The table lists 10 films with (100) faces together with their surface energy and mean nearest-neighbour distance, as calculated with PET-OMat-S in UPET 0.3.1.

```
crystal,crystal structure,film,surface energy (J/m²),mean nearest-neighbour distance (Å)
BaSi(100),Cmcm,9.9 Å,0.585,2.90
TaAl2Ni(100),I-4m2,5.7 Å,1.851,2.59
AlFeF5(100),Immm,9.0 Å,0.676,1.83
CoGe(100),C2/m,5.8 Å,1.662,2.36
ZrTiO4(100),P-42_1m,4.8 Å,0.741,1.87
BaCoCuAs2(100),I-4m2,6.2 Å,0.625,2.52
AlGa2SbAs2(100),Imm2,6.2 Å,0.566,2.52
SiO2(100),I4_1/amd,7.0 Å,1.109,1.71
GaInO3(100),C2/m,12.7 Å,0.390,1.93
TiNb(100),Cmmm,8.1 Å,1.744,2.75
```

Across these crystals, the mean nearest-neighbour distance does not follow the surface energy in any obvious direction.